# Crystals that contain nitrogen, volume per atom and density

I ran r2SCAN calculations in the unnamed code on 11 crystals that contain nitrogen to get their volume per atom and density. The table gives the results. I did not calculate the mean atomic mass. It comes from the chemical formula alone.

| crystal | volume per atom (Å³) | mean atomic mass (u) | density (g/cm³) |
|---|---|---|---|
| AlN (R3m) | 10.4 | 20.5 | 3.3 |
| BC2N (Pmm2) | 5.9 | 12.2 | 3.5 |
| Sc3Al2N5 (C2/m) | 10.2 | 25.9 | 4.2 |
| AuCSN (R3m) | 21.2 | 63.8 | 5.0 |
| AlGa7N8 (P3m1) | 11.2 | 39.2 | 5.8 |
| GeSn5N8 (Pm) | 15.8 | 55.6 | 5.8 |
| ZnSnN2 (Pca2_1) | 13.6 | 53.0 | 6.5 |
| WMo7N8 (P-6m2) | 10.0 | 60.5 | 10.0 |
| CrWN2 (R3) | 9.1 | 66.0 | 12.0 |
| Hf2Ta3NbN6 (P-6m2) | 10.9 | 89.7 | 13.7 |
| Ta6CN2 (P312) | 13.4 | 125.1 | 15.5 |

As a rule, a higher mean atomic mass goes with a higher density in this table. Compare AuCSN with ZnSnN2: the first has the higher mean atomic mass (63.8 u against 53.0 u) and still the lower density (5.0 g/cm³ against 6.5 g/cm³). I find AuCSN less dense than ZnSnN2 even though its atoms are heavier. This comes from the volume per atom, which is 21.2 Å³ for AuCSN and 13.6 Å³ for ZnSnN2. For the 3 entries that contain aluminium, the mean density comes to 4.4 g/cm³, compared with 9.0 g/cm³ for all others. The density ranges from 3.3 g/cm³ for AlN to 15.5 g/cm³ for Ta6CN2.